For 15 films that contain nickel, the table gives the density of states near the Fermi level and work function as calculated with LDA in CP2K. Before these calculations, we relax the crystal structures with PBE.

| crystal | crystal structure | film | DOS within 0.2 eV of the Fermi level (states/eV per atom) | work function (eV) |
|---|---|---|---|---|
| MnNiP(010) | Pnma | 5.2 Å | 0.64 | 4.6 |
| InNi2Sb(100) | Pmn2_1 | 7.7 Å | 0.60 | 4.7 |
| CoNiGe2(010) | Pmc2_1 | 6.0 Å | 0.49 | 4.4 |
| Ni3Te2(010) | P2_1/m | 7.6 Å | 1.08 | 4.8 |
| Al4Ni(10-11) | R-3m | 7.3 Å | 0.47 | 4.3 |
| Ni3Sn4(110) | C2/m | 3.9 Å | 0.79 | 4.6 |
| NiSi2(111) | fluorite | 15.7 Å | 0.33 | 4.7 |
| Zn2NiCu(110) | – | 8 Å, Ni at the surface | 0.50 | 4.9 |
| Ga2Ni3Sb2(001) | C2/m | 5.1 Å | 0.83 | 4.7 |
| AlNiCu(110) | half-Heusler | 9.9 Å | 0.48 | 4.6 |
| ZrNi(010) | Cmcm | 5.0 Å | 1.01 | 3.7 |
| CoNiB2(010) | Pmc2_1 | 7.8 Å | 0.60 | 5.3 |
| NiSnAs2(11-20) | R3m | 8.0 Å | 0.55 | 4.5 |
| In2Ni3Sb2(010) | Cm | 6.1 Å | 0.62 | 4.7 |
| MnNi3(111) | Cu3Au type | 8.2 Å | 1.07 | 4.9 |

We find the highest density of states near the Fermi level for Ni3Te2(010), at 1.08 states/eV per atom, and the lowest density of states near the Fermi level for NiSi2(111), at 0.33 states/eV per atom. Knowing the work function of a crystal in this table tells us little about its density of states near the Fermi level.